## Computed density, formation energy and volume per atom of crystals of space group P-6m2

Listed below are 9 crystals of space group P-6m2. For each, the density, formation energy and volume per atom were obtained by calculation with r2SCAN+D3(BJ)-ATM in the unnamed plane-wave code.

```
crystal     density (g/cm³)  formation energy (eV/atom)  volume per atom (Å³)
Mo2Se3S               6.355                       −0.82                  20.1
In2SeS                5.008                       −0.71                  28.2
WMoSe4                7.929                       −0.69                  20.8
ThLuAl6               5.976                       −0.41                  19.8
GaInSe2               5.223                       −0.65                  27.2
WMoO4                 8.298                       −2.05                  11.5
WMoS4                 6.215                       −1.03                  18.2
TaMo2N3              11.284                       −0.72                  10.2
Na2LiCuTe2            4.375                       −0.85                  23.5
```

The volume per atom and the density tend to move in opposite directions across the table. A counterexample is provided by WMoSe4 and ThLuAl6. The volume per atom is 20.8 Å³ for WMoSe4 and 19.8 Å³ for ThLuAl6, so that of WMoSe4 is larger. The density is 7.929 g/cm³ for WMoSe4 and 5.976 g/cm³ for ThLuAl6, so that of WMoSe4 is higher. Density is obtained as the mean atomic mass over the volume per atom. If the former is expressed in u and the latter in Å³, multiplication by 1.6605 converts the result to g/cm³. With respect to the density, the extremes are TaMo2N3 at 11.284 g/cm³ and Na2LiCuTe2 at 4.375 g/cm³.